The table below lists the band gap, effective electron mass and effective hole mass of 15 crystals that contain magnesium, as calculated with LAK in VASP 6.6.1. All structures had first been relaxed with r2SCAN, and the calculations were then done on them.

```
crystal,structure,band gap (eV),electron mass (mₑ),hole mass (mₑ)
MgCd2Te3,Imm2,1.927,0.1,0.314
MgCd4HgSe3S3,Cm,1.464,0.2,0.404
MgCd4HgSeS5,Cm,1.738,0.2,0.494
Mg3Zn5Se8,Pm,2.765,0.2,0.463
Na2Mg2SbP,Cm,1.131,0.2,0.425
MgCd2S3,Imm2,2.592,0.2,0.580
Mg3Zn3SeS5,P3m1,2.809,0.3,0.524
Mg7SeS6,Imm2,4.035,0.3,0.913
Mg4Si3GeN8,P1,4.783,0.4,1.613
Mg2SiGeSe6,R3,0.864,0.4,0.548
MgZn3Cl8,P1,5.125,0.4,1.445
Na2MgSiO4,C222_1,4.411,0.5,3.212
MgSO4,Cmcm,6.716,0.5,2.117
MgTaNbO6,P-42_1m,2.966,2.0,2.013
CaMg4PbS6O24,P-3,5.599,3.4,5.293
```

Of all the crystals listed, MgSO4 has the largest band gap (6.716 eV) and Mg2SiGeSe6 the smallest (0.864 eV). As a rule, though not always, the crystals whose effective hole mass is larger are also those whose band gap is larger.

An exception is Mg2SiGeSe6: its effective hole mass is larger than that of MgCd2Te3 (0.548 mₑ against 0.314 mₑ), yet its band gap is smaller (0.864 eV against 1.927 eV). The mean band gap is 4.923 eV for the 4 crystals that contain oxygen and 2.658 eV for the rest of the table.